Computed band gaps for crystals that contain nitrogen

The table lists the band gaps of 18 crystals that contain nitrogen, calculated with HSE06@PBE in GPAW. Before these calculations, the structures were relaxed with PBEsol. The mean atomic mass column followed directly from each formula and was not calculated.

<table>
<tr><th>crystal</th><th>structure</th><th>band gap (eV)</th><th>mean atomic mass (u)</th></tr>
<tr><td>Ge2SiN4</td><td>Cc</td><td>4.1</td><td>32.8</td></tr>
<tr><td>AlIn3N4</td><td>P3m1</td><td>1.2</td><td>53.4</td></tr>
<tr><td>SrHfN2</td><td>R-3m</td><td>1.3</td><td>73.5</td></tr>
<tr><td>Ge2SiN4</td><td>Imma</td><td>3.6</td><td>32.8</td></tr>
<tr><td>B4P3N</td><td>P6_3mc</td><td>1.5</td><td>18.8</td></tr>
<tr><td>Ga3InN4</td><td>P-4m2</td><td>2.0</td><td>47.5</td></tr>
<tr><td>AlGa9In2N12</td><td>Cm</td><td>2.7</td><td>43.8</td></tr>
<tr><td>In2BN3</td><td>P6_3mc</td><td>1.4</td><td>47.1</td></tr>
<tr><td>LiSnNO</td><td>Pca2_1</td><td>2.8</td><td>38.9</td></tr>
<tr><td>Y3Al2GaN6</td><td>P3m1</td><td>2.5</td><td>39.5</td></tr>
<tr><td>AlGa2N3</td><td>Immm</td><td>2.5</td><td>34.7</td></tr>
<tr><td>LaBN2</td><td>P-1</td><td>3.4</td><td>44.4</td></tr>
<tr><td>Ca2NF</td><td>P-3m1</td><td>2.7</td><td>28.3</td></tr>
<tr><td>Ta3NbN4O4</td><td>Cm</td><td>3.4</td><td>63.0</td></tr>
<tr><td>SiGe3Sn2N8</td><td>C2/m</td><td>2.1</td><td>42.5</td></tr>
<tr><td>AlB2PN2</td><td>I-4m2</td><td>1.9</td><td>17.9</td></tr>
<tr><td>Ca2ZnN2</td><td>I4/mmm</td><td>1.8</td><td>34.7</td></tr>
<tr><td>MgSnN2</td><td>I-42d</td><td>2.1</td><td>42.8</td></tr>
</table>

Ge2SiN4 (Cc) had the largest band gap, at 4.1 eV, and AlIn3N4 the smallest, at 1.2 eV. The mean atomic mass and the band gap showed no evident connection across these crystals.